Calculated values of the maximum atomic spin moment and maximum shift of a host atom are given below for 10 point defects in crystals that contain silicon. They were obtained with PBEsol, using Quantum ESPRESSO.

| crystal | crystal structure | defect | max. spin moment of an atom (μB) | max. shift of a host atom (Å) |
|---|---|---|---|---|
| Si3N4 | I-43d | Si vacancy, cell of 27 atoms | 0.41 | 0.16 |
| VSiC2 | P3m1 | V vacancy (site 1 of 2), cell of 31 atoms | 0.03 | 0.14 |
| Si3Ge3N8 | R3 | N vacancy (next to 3 Ge), cell of 27 atoms | 0.04 | 0.14 |
| Si3GeO8 | C2 | Si vacancy (site 2 of 2), cell of 23 atoms | 0.76 | 0.94 |
| Si5GeN8 | I-4 | Si vacancy (site 1 of 2), cell of 27 atoms | 0.45 | 0.19 |
| BaTiSi3O9 | P-6c2 | Ti interstitial, cell of 29 atoms | 1.79 | 0.35 |
| SiO2 | P4_12_12 | Si vacancy, cell of 23 atoms | 0.73 | 0.56 |
| SiGe5N8 | Pm | N vacancy (site 2 of 8), cell of 27 atoms | 0.07 | 0.31 |
| Si2GeN4 | Pm | Ge vacancy (site 1 of 2), cell of 27 atoms | 0.65 | 0.18 |
| FeSi | P2_13 | Fe vacancy, cell of 31 atoms | 0.53 | 0.19 |

The maximum shift of a host atom tends to be larger where the maximum atomic spin moment is larger. The tendency does not hold for the Ge vacancy in Si2GeN4 and the N vacancy in SiGe5N8. Here the Ge vacancy in Si2GeN4 has the larger maximum atomic spin moment (0.65 μB, against 0.07 μB for the N vacancy in SiGe5N8), but its maximum shift of a host atom, 0.18 Å, is smaller than the 0.31 Å found for the N vacancy in SiGe5N8. At one end of the range lies the Ti interstitial in BaTiSi3O9, with a maximum atomic spin moment of 1.79 μB, and at the other end lies the V vacancy in VSiC2, with a maximum atomic spin moment of 0.03 μB. Averaged over the 3 crystals that contain oxygen, the maximum atomic spin moment amounts to 1.09 μB. For the rest of the table the corresponding mean is 0.31 μB.